Calculated minimum direct gap and effective electron mass of crystals of three elements

For this exercise, 15 crystals of three elements were calculated with LDA+U in VASP 6.6.1, and the table gives their minimum direct gap and effective electron mass. The crystal structures used here had been relaxed beforehand with r2SCAN.

| crystal | structure | minimum direct gap (eV) | electron mass (mₑ) |
|---|---|---|---|
| WSnO5 | I4mm | 2.18 | 1.34 |
| HfTiO4 | R-3m | 2.41 | 1.13 |
| ZrHfO4 | R-3m | 3.52 | 0.83 |
| HfSiO4 | R-3m | 1.57 | 0.83 |
| LiTaN2 | R-3m | 1.79 | 0.66 |
| HfGeO4 | C2/m | 3.83 | 0.48 |
| HfWO5 | I4mm | 1.39 | 0.42 |
| ZrWO5 | I4mm | 1.28 | 0.42 |
| HfSnO4 | R-3m | 2.70 | 0.36 |
| SrMgO2 | Cmcm | 3.53 | 0.35 |
| NaTaN2 | R-3m | 0.85 | 0.34 |
| CaZnO2 | R-3m | 2.61 | 0.33 |
| TaAgN2 | R-3m | 1.12 | 0.33 |
| MgZnO2 | R-3m | 2.75 | 0.29 |
| Cu2SiSe3 | Cc | 0.59 | 0.09 |

Knowing the effective electron mass of a crystal here tells us little about its minimum direct gap. Looking down the effective electron mass column, the largest value belongs to WSnO5 (1.34 mₑ) and the smallest to Cu2SiSe3 (0.09 mₑ).